### Calculated longitudinal speed of sound, Young's modulus and Poisson's ratio of crystals of space group Cmcm

The following table gathers calculated values of the longitudinal speed of sound, Young's modulus and Poisson's ratio for 15 crystals of space group Cmcm. All of them come from PET-OMat-S calculations carried out in UPET.

```
crystal   longitudinal speed of sound (km/s)  Young's modulus (GPa)  Poisson's ratio
MgMn2Se3                                3.95                  63.81           0.2604
Li2Mg                                   5.44                  21.46           0.3201
Na9Pb4                                  2.39                  18.01           0.3070
Na2PdAs2                                2.98                  26.58           0.3211
TaCoCu                                  4.73                 191.23           0.3309
LaGa2Co                                 3.83                  53.67           0.3848
Pt3SiGe                                 4.17                 145.77           0.3628
Fe2Ni                                   5.22                 140.73           0.3482
Ge3Pb                                   3.54                  61.91           0.2713
Al2Ru                                   6.72                 219.24           0.2735
TaFeO4                                  4.78                 112.18           0.2742
K2AgBi                                  2.44                  21.48           0.2590
Na9Ga4                                  3.16                  15.82           0.3259
NaVZnO4                                 5.07                  52.21           0.3805
Fe3GeN                                  5.19                 161.42           0.2954
```

- Of the crystals in the table, LaGa2Co has the highest Poisson's ratio, at 0.3848, and K2AgBi the lowest, at 0.2590.
- The longitudinal speed of sound does not follow the Poisson's ratio in any recognisable way across this set.
- Li2Mg and Na2PdAs2 have almost equal Poisson's ratio, 0.3201 and 0.3211, yet their longitudinal speed of sound is quite different: 5.44 km/s for the first and 2.98 km/s for the second.